Calculated density of states near the Fermi level, formation energy and density of crystals of two elements

This section turns to 10 crystals of two elements, whose density of states near the Fermi level, formation energy and density were computed with MS-B86bl as implemented in VASP 6.6.1 and are listed in the table that follows.

| crystal | structure | DOS within 0.2 eV of the Fermi level (states/eV per atom) | formation energy (eV/atom) | density (g/cm³) |
|---|---|---|---|---|
| Al2Ir | P-62m | 0.3 | −0.78 | 9.4 |
| Al2Pd | P-62m | 0.3 | −0.66 | 5.9 |
| Al3Co | P6_3/mmc | 0.2 | −0.38 | 4.2 |
| TiRh7 | Fm-3m | 0.8 | −0.36 | 11.6 |
| VCo | CsCl type | 0.6 | −0.23 | 7.6 |
| MnCo | CsCl type | 0.7 | −0.16 | 8.3 |
| Co3Pt | Cu3Au type | 0.7 | −0.14 | 12.6 |
| Fe3Pt | Cu3Au type | 1.0 | −0.14 | 11.7 |
| Ti4W5 | P-3m1 | 1.3 | 0.03 | 12.9 |
| Al4W5 | P-3m1 | 0.8 | 0.16 | 12.4 |

- Within this set, Al4W5 has the highest formation energy, at 0.16 eV/atom, whereas Al2Ir has the lowest formation energy, at −0.78 eV/atom.
- In most cases, a crystal whose density of states near the Fermi level is higher than that of another also has the higher formation energy of the two, though some pairs depart from this pattern.
- TiRh7 runs against this tendency: its density of states near the Fermi level of 0.8 states/eV per atom is higher than that of MnCo (0.7 states/eV per atom), yet its formation energy, −0.36 eV/atom, is lower than the −0.16 eV/atom found for MnCo.